The table below lists band gaps for 11 crystals that contain hafnium, calculated with PBE0@PBE in GPAW. Before these calculations, all crystal structures were relaxed with PBEsol. Unlike the other columns, mean atomic mass follows from the formula and was not calculated.

| crystal | structure | band gap (eV) | mean atomic mass (u) |
|---|---|---|---|
| MgHfO3 | R32 | 7.3 | 50.16 |
| HfO2 | Pbca | 6.6 | 70.16 |
| LiHf2InO6 | R3 | 6.5 | 57.47 |
| HfSnO4 | P-4m2 | 4.1 | 60.20 |
| Zr7HfO16 | P1 | 6.3 | 44.71 |
| HfO2 | rutile | 6.6 | 70.16 |
| Sr4ZrHfSn2O12 | I4/m | 6.0 | 52.48 |
| SrHfO3 | I4/mcm | 6.7 | 62.82 |
| Hf3SiO8 | C2/m | 5.4 | 57.63 |
| Zr3HfO8 | I-42m | 6.9 | 48.35 |
| Sr2ZrHfO6 | P4/mbm | 6.5 | 54.09 |

The band gap of MgHfO3 is the largest in the set (7.3 eV), and that of HfSnO4 is the smallest (4.1 eV). Knowing the mean atomic mass of a crystal here tells you little about its band gap.